### Surface energy, maximum atomic spin moment and work function computed for a set of films with (001) faces

Using PBEsol in Quantum ESPRESSO, we computed the surface energy, maximum atomic spin moment and work function of 13 films with (001) faces. The table summarizes these results.

```json
[
  {"crystal": "MnO(001)", "crystal structure": "rock salt", "film": "13.0 Å", "surface energy (J/m²)": 0.645, "max. spin moment of an atom (μB)": 3.95, "work function (eV)": 3.10},
  {"crystal": "NiCu(001)", "crystal structure": "C2/m", "film": "4.2 Å", "surface energy (J/m²)": 2.187, "max. spin moment of an atom (μB)": 0.43, "work function (eV)": 4.71},
  {"crystal": "CoCu5(001)", "crystal structure": "P2/m", "film": "12.4 Å", "surface energy (J/m²)": 1.731, "max. spin moment of an atom (μB)": 1.49, "work function (eV)": 4.99},
  {"crystal": "MnSi(001)", "crystal structure": "P2_13", "film": "8.9 Å", "surface energy (J/m²)": 2.450, "max. spin moment of an atom (μB)": 2.57, "work function (eV)": 4.36},
  {"crystal": "Co3B(001)", "crystal structure": "Pnma", "film": "6.5 Å", "surface energy (J/m²)": 3.054, "max. spin moment of an atom (μB)": 1.59, "work function (eV)": 5.08},
  {"crystal": "MnFe2(001)", "crystal structure": "Fmmm", "film": "6.0 Å", "surface energy (J/m²)": 2.984, "max. spin moment of an atom (μB)": 2.22, "work function (eV)": 5.05},
  {"crystal": "CoPd(001)", "crystal structure": "C2/m", "film": "4.4 Å", "surface energy (J/m²)": 2.136, "max. spin moment of an atom (μB)": 2.06, "work function (eV)": 5.04},
  {"crystal": "Fe(001)", "crystal structure": "bcc", "film": "7.2 Å", "surface energy (J/m²)": 2.935, "max. spin moment of an atom (μB)": 2.91, "work function (eV)": 4.01},
  {"crystal": "MnP(001)", "crystal structure": "Pnma", "film": "11.6 Å", "surface energy (J/m²)": 2.448, "max. spin moment of an atom (μB)": 1.98, "work function (eV)": 4.96},
  {"crystal": "Fe2Co(001)", "crystal structure": "Fmmm", "film": "11.9 Å", "surface energy (J/m²)": 2.840, "max. spin moment of an atom (μB)": 2.67, "work function (eV)": 4.95},
  {"crystal": "CoCu(001)", "crystal structure": "P2/m", "film": "22.3 Å", "surface energy (J/m²)": 1.966, "max. spin moment of an atom (μB)": 1.73, "work function (eV)": 5.01},
  {"crystal": "LaMnSi2(001)", "crystal structure": "Cmcm", "film": "4.0 Å", "surface energy (J/m²)": 1.589, "max. spin moment of an atom (μB)": 2.92, "work function (eV)": 3.57},
  {"crystal": "VCr2As2I2(001)", "crystal structure": "C2/m", "film": "18.4 Å", "surface energy (J/m²)": 0.103, "max. spin moment of an atom (μB)": 2.97, "work function (eV)": 4.02}
]
```

The maximum atomic spin moment reaches its maximum of 3.95 μB for MnO(001). Its minimum, 0.43 μB, belongs to NiCu(001). A larger work function usually goes with a smaller maximum atomic spin moment in this set. An exception appears for MnFe2(001) and NiCu(001). Their work functions are 5.05 eV and 4.71 eV, so the work function of MnFe2(001) is larger. Their maximum atomic spin moments are 2.22 μB and 0.43 μB, so the maximum atomic spin moment of MnFe2(001) is larger. Averaged over the 3 crystals that contain copper, the maximum atomic spin moment is 1.22 μB. The other crystals give a mean of 2.58 μB.